## Maximum gap near the Fermi level and defect formation energy for a set of sulfur vacancies in crystals that contain sulfur

The table below lists the maximum gap near the Fermi level and defect formation energy of 14 sulfur vacancies in crystals that contain sulfur, all calculated with r2SCAN in VASP.

| crystal | crystal structure | defect | max. gap near the Fermi level (eV) | defect formation energy (eV) |
|---|---|---|---|---|
| Zn2CdHg3Se3S3 | P31m | S vacancy (next to 1 Cd and 3 Hg), cell of 35 atoms | 1.0 | 1.660 |
| K2Sb4S7 | C2/c | S vacancy (site 1 of 4), cell of 25 atoms | 1.2 | 1.640 |
| Be4Se3S | P-43m | S vacancy, cell of 63 atoms | 2.2 | 5.613 |
| SrS2 | I4/mcm | S vacancy, cell of 23 atoms | 1.9 | 1.276 |
| RbInS2 | I4/mcm | S vacancy, cell of 31 atoms | 1.8 | 2.795 |
| Cd5Te2SeS2 | R3m | S vacancy (site 2 of 2), cell of 29 atoms | 0.6 | 2.860 |
| Zn3Hg2S5 | R3m | S vacancy (site 3 of 5), cell of 29 atoms | 0.9 | 4.083 |
| NaCrS2 | R-3m | S vacancy, cell of 27 atoms | 0.6 | 3.737 |
| Na6S5O | P31m | S vacancy (site 2 of 3), cell of 35 atoms | 1.7 | 0.552 |
| Pb2SeS | P4/mmm | S vacancy, cell of 31 atoms | 0.3 | 2.295 |
| MgSc2S4 | spinel | S vacancy, cell of 27 atoms | 1.4 | 4.716 |
| MnS | R-3m | S vacancy, cell of 27 atoms | 1.1 | 1.824 |
| Zn2SeS | R3m | S vacancy, cell of 27 atoms | 2.1 | 4.101 |
| Ba2Li2CS | P-6m2 | S vacancy, cell of 23 atoms | 0.4 | 5.184 |

The maximum gap near the Fermi level does not follow the defect formation energy in any recognisable way here. In defect formation energy, the S vacancy in Zn3Hg2S5 and the S vacancy in Zn2SeS hardly differ (4.083 eV against 4.101 eV). In maximum gap near the Fermi level, however, they are well apart, at 0.9 eV and 2.1 eV. The maximum gap near the Fermi level ranges from 0.3 eV for the S vacancy in Pb2SeS to 2.2 eV for the S vacancy in Be4Se3S. All defects are taken to be neutral. Their energies are given for atoms exchanged with the pure elements.